Below: defect formation energy and gap between filled and empty levels for 9 point defects in crystals that contain carbon, as calculated with PBEsol in GPAW.

| crystal | crystal structure | defect | defect formation energy (eV) | gap between filled and empty levels (eV) |
|---|---|---|---|---|
| C | C2/m | C vacancy (site 3 of 4), cell of 31 atoms | 5.883 | 0.000 |
| Si5SnC6 | P3m1 | Si vacancy (site 4 of 5), cell of 47 atoms | 7.439 | 0.000 |
| Si3Ge2C5 | R3m | Si vacancy (site 1 of 3), cell of 39 atoms | 5.945 | 0.000 |
| Si4SnC5 | Cm | Si vacancy (site 4 of 4), cell of 29 atoms | 8.196 | 0.000 |
| Si7SnC8 | Cm | Si vacancy (site 2 of 7), cell of 31 atoms | 7.417 | 0.062 |
| SiC5 | P3m1 | C vacancy (site 1 of 5), +0.75% biaxial strain in the (0001) plane, cell of 53 atoms | 0.575 | 0.331 |
| Si2PbC3 | P6_3mc | C-on-Si antisite (site 2 of 2), cell of 36 atoms | 4.607 | 0.352 |
| SiC | P6_3mc | Si-on-C antisite (site 2 of 2), cell of 32 atoms | 4.220 | 0.412 |
| SiSnC2 | P3m1 | C vacancy (next to 3 Si and 1 Sn), cell of 31 atoms | 2.135 | 1.145 |

Crystals with a larger gap between filled and empty levels mostly had a lower defect formation energy. One case ran the other way: the Si vacancy in Si7SnC8, with the larger gap between filled and empty levels (0.062 eV against 0.000 eV for the C vacancy in C), had a defect formation energy of 7.417 eV, higher than the 5.883 eV of the C vacancy in C. Another exception was found for the Si-on-C antisite in SiC and the C vacancy in SiC5. The Si-on-C antisite in SiC showed a larger gap between filled and empty levels than the C vacancy in SiC5, 0.412 eV against 0.331 eV, while its defect formation energy was higher, 4.220 eV against 0.575 eV.

All defects were treated as neutral, and the energies refer to atoms exchanged with the pure elements.